**Density and band gap across a set of crystals of four elements**

Here are the density and band gap I got for 16 crystals of four elements. All values were calculated in VASP with r2SCAN.

| crystal | structure | density (g/cm³) | band gap (eV) |
|---|---|---|---|
| Mg3Zn2Cd3Se8 | Pm | 4.6 | 1.79 |
| Ti2VWSi4 | Pmm2 | 6.4 | 0.00 |
| Hf4CoIr3Sb4 | P-43m | 12.6 | 1.33 |
| CdAgAsS3 | Cc | 4.8 | 1.94 |
| HfNb7C2N6 | Pmm2 | 8.9 | 0.00 |
| ZrTi2WC4 | R-3m | 8.0 | 0.00 |
| MgZnGeO4 | Cm | 4.5 | 2.04 |
| KLaSn2O6 | I-42m | 6.4 | 2.42 |
| TiTaNbAl9 | Cm | 5.0 | 0.00 |
| GaInB2N4 | P-42m | 5.9 | 2.29 |
| SrNb2PbO6 | Fm-3m | 7.2 | 0.00 |
| Na3AgC2O6 | P-6m2 | 3.4 | 2.12 |
| Mg2NbAlO6 | Fm-3m | 4.1 | 2.44 |
| IrRu5WMo | Amm2 | 14.4 | 0.00 |
| Ba4SrSn5O15 | P4/mmm | 7.0 | 1.60 |
| TiPbSO2 | P4/mmm | 6.9 | 0.35 |

Of all the crystals in the table, IrRu5WMo came out with the highest density, 14.4 g/cm³, while Na3AgC2O6 came out with the lowest density, 3.4 g/cm³. The density and the band gap tended to move in opposite directions: where the density was higher, the band gap was mostly smaller. This did not hold for Ba4SrSn5O15 compared with TiTaNbAl9. With a higher density of 7.0 g/cm³ against 5.0 g/cm³, Ba4SrSn5O15 still had a larger band gap, 1.60 eV against 0.00 eV. Ba4SrSn5O15 and TiPbSO2 had nearly the same density (7.0 g/cm³ and 6.9 g/cm³) but clearly different band gap: 1.60 eV against 0.35 eV.